For 11 crystals that contain oxygen, the formation energy and band gap were calculated with r2SCAN, using GPAW 26.7.0, and are listed below. The mean atomic mass follows from the chemical formula and is not a result of the calculations.

| crystal | structure | formation energy (eV/atom) | band gap (eV) | mean atomic mass (u) |
|---|---|---|---|---|
| Zr2HfO6 | P-3m1 | -3.71 | 3.95 | 50.8 |
| BaHfAl2O6 | R32 | -3.10 | 3.73 | 46.6 |
| YGe3H3O6 | R3m | -1.47 | 2.41 | 31.2 |
| HfTi3O8 | C2/m | -3.39 | 2.34 | 37.5 |
| B6O | R-3m | -0.75 | 2.12 | 11.6 |
| HfTi2VO8 | C222 | -3.19 | 0.48 | 37.8 |
| Os2Sb2O7 | Fd-3m | -1.07 | 0.15 | 66.9 |
| Pb2Sb2O7 | Fd-3m | -1.44 | 0.00 | 70.0 |
| In5CuO8 | F-43m | -1.59 | 0.00 | 54.7 |
| MgHg3O4 | Pmmm | -0.86 | 0.00 | 86.3 |
| NbPb2BiO6 | P4/mmm | -1.57 | 0.00 | 81.2 |

The mean band gap is 2.62 eV among the 4 crystals that contain hafnium and 0.67 eV among the others. Ordering the crystals by band gap shows that the mean atomic mass is generally lower where the band gap is larger. The tendency does not hold for Zr2HfO6 compared with B6O. Although the band gap of Zr2HfO6 is larger, at 3.95 eV against 2.12 eV, its mean atomic mass of 50.8 u is higher than the 11.6 u of B6O.